# Computed Debye temperature and minimum optical phonon frequency for crystals of space group Pmmm

This table covers 8 crystals of space group Pmmm. The Debye temperature and minimum optical phonon frequency shown for each were computed with SevenNet-l3i5, and the runs were done in SevenNet.

```json
[
  {"crystal": "FeCoNiPt", "elastic Debye temperature (K)": 367.1, "min. optical phonon at Γ (cm⁻¹)": 61.50},
  {"crystal": "Al4CoNi2Cu", "elastic Debye temperature (K)": 400.1, "min. optical phonon at Γ (cm⁻¹)": 85.08},
  {"crystal": "FeCoNi2", "elastic Debye temperature (K)": 462.7, "min. optical phonon at Γ (cm⁻¹)": 104.32},
  {"crystal": "AlCuAgPt", "elastic Debye temperature (K)": 260.5, "min. optical phonon at Γ (cm⁻¹)": 79.92},
  {"crystal": "InCuAgPt", "elastic Debye temperature (K)": 198.3, "min. optical phonon at Γ (cm⁻¹)": 72.01},
  {"crystal": "Co2AgIr", "elastic Debye temperature (K)": 336.0, "min. optical phonon at Γ (cm⁻¹)": 62.51},
  {"crystal": "GaCuAgPt", "elastic Debye temperature (K)": 216.4, "min. optical phonon at Γ (cm⁻¹)": 66.58},
  {"crystal": "Zr2HfSiO8", "elastic Debye temperature (K)": 507.8, "min. optical phonon at Γ (cm⁻¹)": -157.72}
]
```

In this table there is no clear relation between the minimum optical phonon frequency and the Debye temperature. The 4 crystals that contain silver have a mean Debye temperature of 252.8 K, and the others one of 434.4 K.

Along AlCuAgPt 260.5 K, GaCuAgPt 216.4 K, InCuAgPt 198.3 K, where one element moves down its group and the rest stays the same, the Debye temperature goes down at every step. In this table, Zr2HfSiO8 has the highest Debye temperature, at 507.8 K, and InCuAgPt the lowest, at 198.3 K.

If you see a negative phonon frequency in this table, read it as an imaginary frequency. It means the structure would not stay in this form.